### Calculated density of states near the Fermi level and defect formation energy for point defects in crystals that contain oxygen

Listed are 12 point defects in crystals that contain oxygen with their density of states near the Fermi level and defect formation energy, all calculated with PBEsol as implemented in VASP.

| crystal | crystal structure | defect | DOS within 0.4 eV of the Fermi level (states/eV per atom) | defect formation energy (eV) |
|---|---|---|---|---|
| CaFeSO | P6_3mc | Ca vacancy, cell of 31 atoms | 0.639 | 5.19 |
| Cr3WO8 | Cmmm | Cr vacancy (site 1 of 2), cell of 23 atoms | 0.305 | 4.89 |
| Sr2NbRuO6 | I4/m | O vacancy (4-fold site), cell of 29 atoms | 0.312 | 4.82 |
| Ba6Bi3O2 | I4/mmm | O vacancy, cell of 32 atoms | 0.450 | 4.00 |
| PtRuO4 | Cmmm | Pt vacancy, cell of 23 atoms | 0.548 | 2.24 |
| VClO | – | V vacancy, sheet, cell of 23 atoms | 0.682 | 1.72 |
| TiTaNbO6 | C2/m | Nb-on-Ta antisite (site 1 of 2), cell of 36 atoms | 0.347 | 0.51 |
| Hf9Re4O3 | P6_3/mmc | Hf-on-Re antisite (next to 6 Hf and 6 Re), cell of 32 atoms | 0.581 | 0.33 |
| LiTi2O4 | spinel | O interstitial, cell of 29 atoms | 0.227 | -0.44 |
| Sr3AlO | Pm-3m | H interstitial, cell of 41 atoms | 0.630 | -0.68 |
| RhO2 | P4_2/mnm | H interstitial, cell of 25 atoms | 0.532 | -0.70 |
| AlAuO2 | R-3m | Al-on-Au antisite, cell of 28 atoms | 0.112 | -1.93 |

The density of states near the Fermi level ranges from 0.112 states/eV per atom for the Al-on-Au antisite in AlAuO2 to 0.682 states/eV per atom for the V vacancy in VClO. The table gives no sign of a systematic relation between defect formation energy and density of states near the Fermi level. The defects are neutral, and their energies are for atoms exchanged with the pure elements.